### Calculated distance to the site's neighbours and change in volume per atom of lanthanum-doped crystals

The calculations used PBEsol in VASP and cover 9 lanthanum-doped crystals. For each, the table gives the distance to the site's neighbours and change in volume per atom.

\begin{tabular}{lrrrr}
\hline
crystal & crystal structure & defect & mean distance to neighbours (Å) & change in volume (\%) \\
\hline
Na2CaOF2 & P4/mmm & La-doped, +1\% biaxial strain in the (001) plane, cell of 24 atoms & 2.355 & 1.8 \\
YAlO3 & Imma & La-doped, cell of 40 atoms & 2.418 & 1.0 \\
Zr2HfTiO8 & P-42m & La-doped, cell of 24 atoms & 2.447 & 7.0 \\
GdBi2IO4 & P4/mmm & La-doped, cell of 32 atoms & 2.476 & 1.1 \\
BaB6 & Pm-3m & La-doped, cell of 28 atoms & 3.093 & -2.3 \\
BaCu2S2 & I4/mmm & La-doped, cell of 25 atoms & 3.123 & -2.5 \\
BaAuAs & P6\_3/mmc & La-doped, cell of 24 atoms & 3.354 & -1.9 \\
RbMo3Te3 & P6\_3/m & La-doped, cell of 28 atoms & 3.449 & -7.5 \\
BaAu5 & P6/mmm & La-doped, cell of 36 atoms & 3.488 & -0.8 \\
\hline
\end{tabular}

The largest change in volume per atom in the table belongs to La-doped Zr2HfTiO8, at 7.0 %, and the smallest change in volume per atom to La-doped RbMo3Te3, at -7.5 %. In most cases, the crystals with the larger distance to the site's neighbours have the smaller change in volume per atom.

A departure from this pattern appears for La-doped BaAu5 and La-doped BaCu2S2. The distance to the site's neighbours is larger for La-doped BaAu5 (3.488 Å) than for La-doped BaCu2S2 (3.123 Å), yet the change in volume per atom is larger for La-doped BaAu5 (-0.8 %) than for La-doped BaCu2S2 (-2.5 %). The distance to the site's neighbours is almost equal for La-doped RbMo3Te3 (3.449 Å) and La-doped BaAu5 (3.488 Å), whereas the change in volume per atom is -7.5 % and -0.8 %, respectively.